Defect formation energy and maximum gap near the Fermi level for a set of point defects in crystals that contain cadmium

For 7 point defects in crystals that contain cadmium, we calculated the defect formation energy and maximum gap near the Fermi level with r2SCAN, using GPAW 26.7.0. The results are collected in the table.

| crystal | crystal structure | defect | defect formation energy (eV) | max. gap near the Fermi level (eV) |
|---|---|---|---|---|
| Mg4CdSe5 | R3m | Se vacancy (site 1 of 5), cell of 29 atoms | 3.886 | 2.128 |
| CdSe2 | Pa-3 | Se-on-Cd antisite, cell of 24 atoms | 2.261 | 0.480 |
| Cd4Hg2Se3S3 | Cm | Se vacancy (next to 3 Cd and 1 Hg), cell of 23 atoms | 2.208 | 1.333 |
| In2CdSe4 | I-4 | In-on-Cd antisite, cell of 35 atoms | 0.937 | 1.331 |
| Cd2TeSe | C222 | Te-on-Se antisite (site 2 of 2), cell of 24 atoms | 0.396 | 1.039 |
| Zn2CdTe3 | P3m1 | Zn-on-Cd antisite, cell of 24 atoms | -0.071 | 1.381 |
| ZnCdHgS3 | P3m1 | F interstitial, cell of 25 atoms | -1.342 | 1.111 |

With 2.128 eV, the maximum gap near the Fermi level of the Se vacancy in Mg4CdSe5 is the largest in this table. The maximum gap near the Fermi level of the Se-on-Cd antisite in CdSe2, 0.480 eV, is the smallest. The defect formation energy does not follow the maximum gap near the Fermi level in any clear way here.

The defect energies are for neutral defects, with atoms exchanged with the pure elements.